Computed mean nearest-neighbour distance and density in crystals of space group P321 that contain oxygen

For this exercise I calculated the mean nearest-neighbour distance and density of 8 crystals of space group P321 that contain oxygen with CHGNet 0.3.0, running the chgnet package, and collected the results in the table below. The mean atomic mass column is taken from the formula, not from the calculations.

| crystal | mean nearest-neighbour distance (Å) | density (g/cm³) | mean atomic mass (u) |
|---|---|---|---|
| ZrHfO2 | 2.176 | 9.57 | 75.4 |
| HfTiO2 | 2.110 | 9.05 | 64.6 |
| Hg3WPb3Sb2O14 | 2.027 | 7.48 | 81.5 |
| Cu3WPb3Sb2O14 | 1.982 | 6.81 | 63.6 |
| Zn3WPb3Sb2O14 | 1.991 | 6.77 | 63.9 |
| Cd3WPb3Sb2O14 | 2.017 | 6.72 | 70.0 |
| Mg3WPb3Sb2O14 | 1.990 | 6.20 | 58.5 |
| SiGeO4 | 1.672 | 2.67 | 27.5 |

A higher density tends to come with a larger mean nearest-neighbour distance here, although the pattern is not strict. Among the exceptions I count Cu3WPb3Sb2O14 and Cd3WPb3Sb2O14. Here the crystal with the higher density, Cu3WPb3Sb2O14 (6.81 g/cm³ against 6.72 g/cm³), has the smaller mean nearest-neighbour distance (1.982 Å against 2.017 Å). The density ranges from 2.67 g/cm³ for SiGeO4 up to 9.57 g/cm³ for ZrHfO2.